### Minimum optical phonon frequency, effective electron mass and Young's modulus of crystals that contain hafnium

What follows is a table of minimum optical phonon frequency, effective electron mass and Young's modulus for 6 crystals that contain hafnium, computed with r2SCAN in VASP. The mean atomic mass is not a result of the calculations. It follows directly from the formula.

| crystal | structure | min. optical phonon at Γ (cm⁻¹) | electron mass (mₑ) | mean atomic mass (u) | Young's modulus (GPa) |
|---|---|---|---|---|---|
| HfPtGe | half-Heusler | 172 | 1.0 | 149 | 181 |
| HfPdSi | half-Heusler | 198 | 0.7 | 104 | 175 |
| HfNiSi | half-Heusler | 243 | 0.6 | 88 | 247 |
| HfNiSn | half-Heusler | 172 | 0.5 | 119 | 215 |
| HfGeO4 | P-42_1m | 99 | 0.5 | 53 | 317 |
| HfPbO3 | cubic perovskite | -122 | 0.3 | 87 | 248 |

The mean atomic mass and the Young's modulus mostly move in opposite directions here, with a higher mean atomic mass usually meaning a lower Young's modulus. An example that does not fit is HfPtGe, whose mean atomic mass of 149 u is higher than the 104 u of HfPdSi, while its Young's modulus, at 181 GPa, is higher than the 175 GPa of HfPdSi. The Young's modulus is highest for HfGeO4 (317 GPa) and lowest for HfPdSi (175 GPa).

One point about the table: the negative entries are imaginary frequencies, written with a minus sign. If any are present, the structure is not stable in its current form.